**Work function, surface energy and mean nearest-neighbour distance in films with (100) faces that contain silicon**

This table covers 8 films with (100) faces that contain silicon. Its columns hold the work function, surface energy and mean nearest-neighbour distance, which we obtain from PBEsol calculations in GPAW 26.7.0.

| crystal | crystal structure | film | work function (eV) | surface energy (J/m²) | mean nearest-neighbour distance (Å) |
|---|---|---|---|---|---|
| CoNi2PtSi4(100) | P2_1/m | 7.7 Å | 5.13 | 1.90 | 2.28 |
| CoPtSiGe(100) | Pmn2_1 | 7.0 Å | 4.80 | 1.98 | 2.30 |
| NbSiAs(100) | P4/nmm | 5.2 Å | 4.60 | 2.19 | 2.57 |
| ZrCuSi2(100) | P4/nmm | 7.4 Å | 4.39 | 2.13 | 2.45 |
| NbWSi4(100) | Cmmm | 4.6 Å | 4.36 | 2.28 | 2.51 |
| TaWSi4(100) | C2/m | 8.0 Å | 4.30 | 2.42 | 2.56 |
| Si2Sn(100) | I4/mmm | 6.7 Å | 4.15 | 0.46 | 2.60 |
| SrScSi4(100) | I-4m2 | 4.2 Å | 3.65 | 0.85 | 2.53 |

On the whole, the crystals with the larger mean nearest-neighbour distance have the smaller work function. The tendency fails for NbSiAs(100) against NbWSi4(100): the mean nearest-neighbour distance of NbSiAs(100) is larger (2.57 Å versus 2.51 Å), and still its work function is larger (4.60 eV versus 4.36 eV). Of all entries, Si2Sn(100) shows the largest mean nearest-neighbour distance (2.60 Å), while CoNi2PtSi4(100) shows the smallest mean nearest-neighbour distance (2.28 Å).